## Calculated ionisation energy, band gap and electron affinity of films with (001) faces

This page gathers ionisation energy, band gap and electron affinity for 6 films with (001) faces. None of these numbers are measured. They come from PBE calculations run in Quantum ESPRESSO 7.5. Before running these calculations, we relaxed all structures with PBEsol.

| crystal | crystal structure | film | ionisation energy (eV) | band gap (eV) | electron affinity (eV) |
|---|---|---|---|---|---|
| LiCl(001) | rock salt | 15.4 Å | 7.053 | 5.9 | 1.11 |
| CsCl(001) | rock salt | 3.5 Å | 5.660 | 4.4 | 1.23 |
| BaH2(001) | Pnma | 3.9 Å | 3.739 | 2.5 | 1.26 |
| ZrO2(001) | rutile | 4.8 Å | 4.653 | 2.6 | 2.10 |
| Si(001) | diamond | 8.2 Å, H-capped | 5.162 | 1.5 | 3.67 |
| SiGeO4(001) | P-42_1m | 11.1 Å | 6.401 | 1.0 | 5.39 |

LiCl(001) comes out on top in band gap, at 5.9 eV, while SiGeO4(001) sits at the bottom with 1.0 eV. On the whole, a larger electron affinity goes with a smaller band gap in this table. Expect some exceptions. Not every pair follows this. For ZrO2(001) the electron affinity is 2.10 eV and the band gap is 2.6 eV. For BaH2(001) they are 1.26 eV and 2.5 eV. So the larger electron affinity here comes with the larger band gap.